# Table of band gap and surface energy relative to the bulk and H2 for films that contain germanium

For 8 films that contain germanium, I computed the band gap and surface energy relative to the bulk and H2 with VASP at the PBEsol level, and the results are collected in the following table.

| crystal | crystal structure | film | band gap (eV) | surface energy against bulk and H2 (J/m²) |
|---|---|---|---|---|
| Ge2Sn(11-20) | P-3m1 | 8.4 Å, H-capped | 0.729 | 0.350 |
| Si3Ge(11-20) | R3m | 9.7 Å, H-capped | 0.920 | 0.214 |
| Si3Ge2Sn(100) | Imm2 | 6.0 Å, H-capped | 1.008 | 0.247 |
| SiGeSn(001) | C2/m | 5.3 Å, H-capped | 1.228 | 0.530 |
| SiGe2Sn(100) | Pmn2_1 | 6.2 Å, H-capped | 1.294 | 0.294 |
| GeSn(11-20) | R-3m | 4.3 Å, H-capped | 1.443 | 0.295 |
| SiGe3(110) | C2/m | 7.6 Å, H-capped | 1.548 | 0.326 |
| Si2Ge3Sn(11-20) | P3m1 | 4.1 Å, H-capped | 1.906 | 0.228 |

The surface energy relative to the bulk and H2 ranges from 0.214 J/m² for Si3Ge(11-20) to 0.530 J/m² for SiGeSn(001). I find no clear connection between the band gap and the surface energy relative to the bulk and H2 of these crystals.